## Calculated values of work function and density of states near the Fermi level for films that contain niobium

Using CP2K, we computed the work function and density of states near the Fermi level of 12 films that contain niobium at the optB88-vdW level. The results are listed in the table. Structural relaxation had been carried out separately with r2SCAN before the properties were computed.

| crystal | crystal structure | film | work function (eV) | DOS within 0.2 eV of the Fermi level (states/eV per atom) |
|---|---|---|---|---|
| ZrNbC2(11-20) | R-3m | 8.0 Å | 3.814 | 0.292 |
| NbC(001) | rock salt | 11.1 Å | 4.152 | 0.369 |
| HfNb2MoC4(010) | C2/m | 6.3 Å | 4.221 | 0.443 |
| NbWSi2Ge2(100) | C2/m | 16.3 Å | 4.393 | 0.455 |
| NbN(11-20) | WC type | 10.3 Å | 4.406 | 0.472 |
| MgNbPt2(110) | P4/mmm | 8.1 Å | 4.671 | 0.751 |
| NbO(110) | Pm-3m | 6.9 Å | 3.312 | 0.796 |
| NbAlRu2(110) | Heusler | 4.3 Å | 4.929 | 0.858 |
| NbMo3(0001) | R-3m | 3.7 Å | 4.113 | 0.958 |
| Nb8Au(100) | I4/mmm | 14.5 Å | 4.027 | 1.129 |
| Nb8In(110) | I4/mmm | 13.9 Å | 4.806 | 1.182 |
| NbRh(110) | P4/mmm | 4.0 Å | 4.375 | 1.203 |

The work function ranges from 3.312 eV for NbO(110) to 4.929 eV for NbAlRu2(110). We find no evident connection between the density of states near the Fermi level and the work function for this set of crystals.